This table lists density, estimated Vickers hardness and transverse speed of sound for 6 crystals of space group Cmc2_1. All values were calculated with MACE-MPA-0 in MACE 0.3.16.

| crystal | density (g/cm³) | estimated Vickers hardness (GPa) | transverse speed of sound (km/s) |
|---|---|---|---|
| AlIn2N3 | 5.90 | 9.69 | 3.300 |
| AlGa2N3 | 5.08 | 15.59 | 4.507 |
| Ga3P2N | 4.56 | 5.93 | 2.935 |
| Al2GaN3 | 4.16 | 16.15 | 5.067 |
| B3PN2 | 3.10 | 16.23 | 5.887 |
| Al3PN2 | 2.90 | 9.59 | 4.679 |

The density ranges from 2.90 g/cm³ for Al3PN2 to 5.90 g/cm³ for AlIn2N3. Where the transverse speed of sound is higher, the density is usually lower. Compare AlIn2N3 with Ga3P2N. The transverse speed of sound of AlIn2N3, 3.300 km/s, is higher than the 2.935 km/s of Ga3P2N. The density of AlIn2N3, 5.90 g/cm³, is higher than the 4.56 g/cm³ of Ga3P2N. This goes against the tendency.